### The minimum direct gap, formation energy and volume per atom of crystals that contain sodium

The following table gives calculated values for 20 crystals that contain sodium: the minimum direct gap, formation energy and volume per atom, obtained with r2SCAN in the unnamed code. The mean atomic mass is simply worked out from the formula, not obtained from the calculations.

```
crystal       structure  minimum direct gap (eV)  formation energy (eV/atom)  mean atomic mass (u)  volume per atom (Å³)
NaGa2AgTe4          I-4                      1.2                     -0.5081                  97.6                  32.4
NaLiTe2        P6_3/mmc                      0.5                     -0.8122                  71.3                  28.7
Na3SbSe4          I-43m                      1.4                     -0.8819                  63.3                  26.3
NaLiCu2Se2         Immm                      1.2                     -0.6217                  52.5                  25.7
KNa2Cl3            Immm                      5.7                     -2.1156                  31.9                  25.2
NaBiS2             Fdd2                      1.6                     -0.8807                  74.0                  24.0
NaLuSeS          I4_1md                      2.3                     -1.9697                  77.2                  22.5
Na6S5O             P31m                      1.6                     -1.0554                  26.2                  21.0
NaZnP            P4/nmm                      1.2                     -0.5287                  39.8                  18.6
KNa2AgO2           I4mm                      2.6                     -1.1052                  37.5                  18.2
Na3BiO4           I-42m                      2.1                     -1.3883                  42.7                  16.8
NaLiI6O16           P-4                      3.7                     -0.5928                  43.6                  15.5
NaBiO3             C2/m                      1.7                     -1.2389                  56.0                  15.0
NaTa3Zn2O10      P4/mmm                      1.3                     -2.2934                  53.5                  13.9
NaLiCu2O2          Immm                      1.9                     -1.1557                  31.5                  13.3
BaNaTiBiO6        F-43m                      1.3                     -2.2721                  51.3                  13.3
Na4SeSO8           F222                      4.7                     -1.7285                  23.6                  13.2
NaLaTi2O6          Cmmm                      2.4                     -3.3148                  35.4                  11.6
Na2La2Si3O10     I4/mmm                      4.3                     -2.9515                  33.4                  10.7
NaMgBO3            C2/c                      4.6                     -2.6185                  17.7                   9.9
```

- Crystals with a larger volume per atom tend to have a higher formation energy as well, though not without exception.
- The trend does not hold for KNa2Cl3 and NaLiI6O16. Although KNa2Cl3 has the larger volume per atom, 25.2 Å³ compared with 15.5 Å³, its formation energy of -2.1156 eV/atom is lower than that of NaLiI6O16, -0.5928 eV/atom.
- The tendency is broken once more by Na3SbSe4 and NaZnP. For Na3SbSe4 we find a volume per atom of 26.3 Å³, and for NaZnP one of 18.6 Å³, so Na3SbSe4 has the larger volume per atom. Its formation energy, however, is -0.8819 eV/atom and therefore lower than the -0.5287 eV/atom found for NaZnP.
- Averaged over the 4 crystals that contain lithium, the formation energy comes to -0.7956 eV/atom, compared with -1.6782 eV/atom for the rest.
- No crystal in the table has a formation energy above that of NaGa2AgTe4, which is -0.5081 eV/atom, and none has one below that of NaLaTi2O6, which is -3.3148 eV/atom.